The band gap and electron affinity in this table belong to 12 films with (11-20) faces and result from calculations with r2SCAN in the unnamed plane-wave code. The structures come from an earlier relaxation with PBE, not with the method used here.

\begin{tabular}{lrrrr}
\hline
crystal & crystal structure & film & band gap (eV) & electron affinity (eV) \\
\hline
RbScO2(11-20) & P6\_3/mmc & 8.2 Å & 2.4 & 0.63 \\
NaLaSeO(11-20) & R3m & 16.0 Å & 2.1 & 1.96 \\
MgZn3Se2S2(11-20) & P3m1 & 4.0 Å & 3.3 & 3.07 \\
Pb4TeSeS2(11-20) & R3m & 4.4 Å & 1.9 & 3.16 \\
CdPbSeS(11-20) & R3m & 10.6 Å & 1.9 & 3.50 \\
Al2Ga2SbAs3(11-20) & R3m & 4.1 Å & 2.0 & 3.57 \\
KSbO3(11-20) & R-3 & 11.0 Å & 2.8 & 3.79 \\
GeSn(11-20) & R-3m & 6.6 Å, H-capped & 1.0 & 3.89 \\
ZnCdSe2(11-20) & R3m & 8.4 Å & 2.0 & 4.06 \\
AlInO3(11-20) & R3m & 9.8 Å & 1.8 & 4.20 \\
Bi(11-20) & R-3m & 6.9 Å & 0.3 & 4.30 \\
GaInAsN(11-20) & R3m & 5.6 Å & 0.3 & 4.59 \\
\hline
\end{tabular}

The electron affinity ranges from 0.63 eV for RbScO2(11-20) up to 4.59 eV for GaInAsN(11-20). The band gap and the electron affinity mostly move in opposite directions: where the band gap is larger, the electron affinity is usually smaller.

KSbO3(11-20) and Pb4TeSeS2(11-20) go against the tendency. The band gap of KSbO3(11-20) is larger (2.8 eV, compared with 1.9 eV), and still its electron affinity is larger: 3.79 eV compared with 3.16 eV. Split the table into the 4 crystals that contain oxygen and the rest. The mean electron affinity is 2.65 eV in the first group and 3.77 eV in the second.